We calculate the maximum atomic spin moment and density of 9 crystals of four elements with PBEsol in SIESTA, and the table below gives the results.

```
crystal     structure  max. spin moment of an atom (μB)  density (g/cm³)
V2NiPt3Si2         Pm                             0.848            12.18
SrCaCo8Sn4       I422                             1.215             7.58
Ba2ScRuO6       Fm-3m                             1.492             6.47
CoNiCuPt         Pmmm                             1.812            13.06
FeCoPtMo       P4/nmm                             2.758            12.94
Sr2MnFeO6      P4/mmm                             2.893             5.81
Fe2RuBiO6          R3                             3.640             7.56
FeCuP2O7           C2                             3.903             4.12
MnGa2FeF10       C2/m                             4.645             4.05
```

As a tendency, the table pairs a higher density with a smaller maximum atomic spin moment. CoNiCuPt and V2NiPt3Si2 go against this tendency. The density of CoNiCuPt is higher (13.06 g/cm³ against 12.18 g/cm³), yet its maximum atomic spin moment is larger (1.812 μB against 0.848 μB). SrCaCo8Sn4 and Fe2RuBiO6 have nearly the same density (7.58 g/cm³ and 7.56 g/cm³), but clearly different values of maximum atomic spin moment: 1.215 μB and 3.640 μB.